**Calculated distance to the site's neighbours and substitution energy of tin-doped crystals that contain carbon**

For 13 tin-doped crystals that contain carbon, the distance to the site's neighbours and substitution energy were calculated with UPET at the PET-MAD-S 1.6 level and are given in the table.

```
crystal    crystal structure                      defect  mean distance to neighbours (Å)  substitution energy (eV)
HfTa2AlC2              P-6m2  Sn-doped, cell of 36 atoms                            3.063                      0.54
Ti3AlC                 Pm-3m  Sn-doped, cell of 35 atoms                            3.002                     -0.34
V2AlC               P6_3/mmc  Sn-doped, cell of 32 atoms                            2.841                      0.74
Si5Ge3C2                  Cm  Sn-doped, cell of 30 atoms                            2.463                      1.41
Si4GeC2                  R3m  Sn-doped, cell of 42 atoms                            2.449                      1.95
Si5Ge2C                 Pmm2  Sn-doped, cell of 32 atoms                            2.410                      0.10
Hf4CN3                 Pm-3m  Sn-doped, cell of 32 atoms                            2.344                      5.62
Zr3NbC4                 R-3m  Sn-doped, cell of 32 atoms                            2.343                      4.37
Hf5NbC6                P-3m1  Sn-doped, cell of 48 atoms                            2.323                      4.44
TaNbC2                  Pmma  Sn-doped, cell of 32 atoms                            2.293                      4.87
Ta2NbC3                P-3m1  Sn-doped, cell of 24 atoms                            2.279                      4.73
Ti2CN                 P4/mmm  Sn-doped, cell of 32 atoms                            2.208                      5.86
Ti3CN2                 P-3m1  Sn-doped, cell of 24 atoms                            2.169                      6.11
```

Sn-doped HfTa2AlC2 has the largest distance to the site's neighbours (3.063 Å) and Sn-doped Ti3CN2 the smallest (2.169 Å). The substitution energy and the distance to the site's neighbours tend to change in opposite directions: crystals with a higher substitution energy mostly have a smaller distance to the site's neighbours. This does not hold for Sn-doped V2AlC and Sn-doped Si5Ge2C: Sn-doped V2AlC has the higher substitution energy of the two, 0.74 eV compared with 0.10 eV, while its distance to the site's neighbours of 2.841 Å is larger than the 2.410 Å of Sn-doped Si5Ge2C. For the 3 crystals that contain aluminium, the mean distance to the site's neighbours is 2.969 Å. The rest have a mean of 2.328 Å.